# Computed longitudinal speed of sound, shear modulus and mean nearest-neighbour distance of crystals that contain silicon

This table gives calculated values of the longitudinal speed of sound, shear modulus and mean nearest-neighbour distance for 10 crystals that contain silicon. All values come from PBEsol calculations run in VASP.

\begin{tabular}{lrrrr}
\hline
crystal & structure & longitudinal speed of sound (km/s) & shear modulus (GPa) & mean nearest-neighbour distance (Å) \\
\hline
Si2GeSn & Fmm2 & 5.1 & 32.16 & 2.4446 \\
Mg6SiGeSn & Imm2 & 5.9 & 39.03 & 2.7684 \\
CaCu2Si2 & Fmmm & 6.2 & 59.04 & 2.5091 \\
Mg2TiSiO6 & Cm & 7.7 & 62.19 & 1.7777 \\
Ni7Si4 & P-6m2 & 6.5 & 70.96 & 2.2886 \\
Si7C & I-42m & 9.2 & 74.35 & 2.0899 \\
CuSiO3 & R3c & 8.0 & 84.84 & 1.8153 \\
Nb4Si2CN & P-3m1 & 7.2 & 104.55 & 2.2966 \\
ZrNiSi & Pnma & 6.9 & 106.14 & 2.4593 \\
Si5PbN8 & R-3m & 9.3 & 188.80 & 1.8565 \\
\hline
\end{tabular}

The highest shear modulus in the table belongs to Si5PbN8 and the lowest shear modulus to Si2GeSn. The shear modulus and the longitudinal speed of sound tend to move together in this table, although not every pair of crystals follows the pattern. One exception is ZrNiSi, whose shear modulus of 106.14 GPa is higher than the 74.35 GPa of Si7C, whilst its longitudinal speed of sound, 6.9 km/s, is lower than 9.2 km/s.